The table below lists the ionisation energy and mean nearest-neighbour distance of 12 films that contain silicon, all calculated with PBEsol in Quantum ESPRESSO 7.5.

```
crystal          crystal structure                   film  ionisation energy (eV)  mean nearest-neighbour distance (Å)
SiO2(0001)                  P3_121                  5.5 Å                     8.3                                1.576
SnSiO4(110)                 C222_1                  5.1 Å                     8.3                                1.705
NaScSi2O6(001)                C2/c                  5.1 Å                     5.9                                1.708
Si15P2N18(0001)                  –  7 Å, P at the surface                     5.8                                1.713
Y2HfSiO7(010)                   Cm                 13.8 Å                     5.6                                1.852
HfSiO4(110)                  F-43m                 11.6 Å                     5.5                                1.671
ZnSiN2(11-20)                 P3m1                  6.1 Å                     5.4                                1.753
MgSiN2(110)                  I-42d                  4.9 Å                     5.1                                1.767
Si3C(11-20)                   P3m1                  8.4 Å                     4.6                                1.987
Si2GeC(11-20)                 P3m1                  6.8 Å                     4.5                                1.990
CaAl2Si2(11-20)              P-3m1                  4.1 Å                     4.4                                2.557
Mg2Si(110)            antifluorite                  4.5 Å                     3.8                                2.677
```

Of the crystals in the table, Mg2Si(110) had the largest mean nearest-neighbour distance (2.677 Å) and SiO2(0001) the smallest mean nearest-neighbour distance (1.576 Å). In most cases, a crystal with a higher ionisation energy showed a smaller mean nearest-neighbour distance. Against this tendency, the mean nearest-neighbour distance of NaScSi2O6(001) (1.708 Å) was larger than that of HfSiO4(110) (1.671 Å), even though NaScSi2O6(001) had the higher ionisation energy (5.9 eV against 5.5 eV). The comparison of Y2HfSiO7(010) with ZnSiN2(11-20) likewise gave an exception. With 5.6 eV, Y2HfSiO7(010) had the higher ionisation energy (5.4 eV for ZnSiN2(11-20)), but its mean nearest-neighbour distance (1.852 Å) was larger than that of ZnSiN2(11-20) (1.753 Å).